## Calculated band gaps of crystals of three elements

For 15 crystals of three elements, the band gaps were calculated with HSEsol, using the unnamed plane-wave code, and are listed below. Structural relaxation was done in advance, with PBE+D3(BJ). The column of mean atomic mass is derived from the formula alone.

```
crystal  structure  band gap (eV)  mean atomic mass (u)
Nb3VSe8       P3m1           0.00                 80.12
Hf2TeS3       P3m1           0.00                 96.79
V2TeS3        P3m1           0.00                 54.28
ReWSe4       P-6m2           0.00                114.32
VSnS4         P2/m           0.00                 49.65
AlB5As6      P-6m2           0.00                 44.21
Ti2Se3S       P3m1           0.00                 60.78
Zr2Se3S       P3m1           0.73                 75.24
Hf2Se3S       P3m1           0.89                104.33
W2Se3S       P-6m2           0.96                106.11
W2Te3Se       P3m1           1.01                138.24
SiGe3C4       P3m1           1.80                 36.75
ZnSn3O4       I4mm           1.89                 60.69
ScCuCl4       P2/m           2.04                 41.72
CaCdI4        P2/m           3.18                110.01
```

The table shows no clear relation between the mean atomic mass and the band gap. A mean band gap of 0.00 eV is found for the 3 crystals that contain vanadium, compared with 1.04 eV for the rest.